For 16 crystals that contain arsenic I calculated the volume per atom and elastic constant C13 with PET-OMAD-S, using UPET 0.3.1. The results are in the table. The mean atomic mass needs no calculation beyond the formula itself.

```json
[
  {"crystal": "B3AsN2 (I-4m2)", "volume per atom (Å³)": 8.104, "mean atomic mass (u)": 23, "C13 (GPa)": 138.3},
  {"crystal": "Al5InAsP5 (R3)", "volume per atom (Å³)": 21.587, "mean atomic mass (u)": 40, "C13 (GPa)": 42.0},
  {"crystal": "SrAs2S6 (P-31m)", "volume per atom (Å³)": 23.091, "mean atomic mass (u)": 48, "C13 (GPa)": 29.7},
  {"crystal": "Ga4InAs2P3 (R3m)", "volume per atom (Å³)": 22.178, "mean atomic mass (u)": 64, "C13 (GPa)": 36.2},
  {"crystal": "Ga3As2P (I-4m2)", "volume per atom (Å³)": 21.801, "mean atomic mass (u)": 65, "C13 (GPa)": 51.0},
  {"crystal": "Al5Sb4As (P4/mmm)", "volume per atom (Å³)": 20.935, "mean atomic mass (u)": 70, "C13 (GPa)": 52.5},
  {"crystal": "Zn3InAs2P (P-6m2)", "volume per atom (Å³)": 20.398, "mean atomic mass (u)": 70, "C13 (GPa)": 47.1},
  {"crystal": "Ga5In2As7 (R3m)", "volume per atom (Å³)": 24.307, "mean atomic mass (u)": 79, "C13 (GPa)": 31.9},
  {"crystal": "GaIn4As4N (I-4m2)", "volume per atom (Å³)": 24.120, "mean atomic mass (u)": 84, "C13 (GPa)": 51.7},
  {"crystal": "CdAs2 (I4_122)", "volume per atom (Å³)": 24.779, "mean atomic mass (u)": 87, "C13 (GPa)": 35.7},
  {"crystal": "Hf3As2S3 (P-62m)", "volume per atom (Å³)": 19.839, "mean atomic mass (u)": 98, "C13 (GPa)": 33.0},
  {"crystal": "In6Sb4AsP (P3m1)", "volume per atom (Å³)": 31.905, "mean atomic mass (u)": 107, "C13 (GPa)": 27.4},
  {"crystal": "In5Sb3As2 (I-4m2)", "volume per atom (Å³)": 31.985, "mean atomic mass (u)": 109, "C13 (GPa)": 36.4},
  {"crystal": "In5Sb4As (R3m)", "volume per atom (Å³)": 33.309, "mean atomic mass (u)": 114, "C13 (GPa)": 25.9},
  {"crystal": "SrHg2AsP (P4mm)", "volume per atom (Å³)": 27.354, "mean atomic mass (u)": 119, "C13 (GPa)": 27.8},
  {"crystal": "Re5As4 (I4/m)", "volume per atom (Å³)": 16.590, "mean atomic mass (u)": 137, "C13 (GPa)": 100.8}
]
```

As a rule in this table, a larger volume per atom goes together with a lower elastic constant C13. An exception is GaIn4As4N: its volume per atom is larger than that of Hf3As2S3 (24.120 Å³ against 19.839 Å³), yet its elastic constant C13 is higher (51.7 GPa against 33.0 GPa). Of all entries, B3AsN2 comes out with the highest elastic constant C13 (138.3 GPa). The lowest elastic constant C13 is that of In5Sb4As, at 25.9 GPa.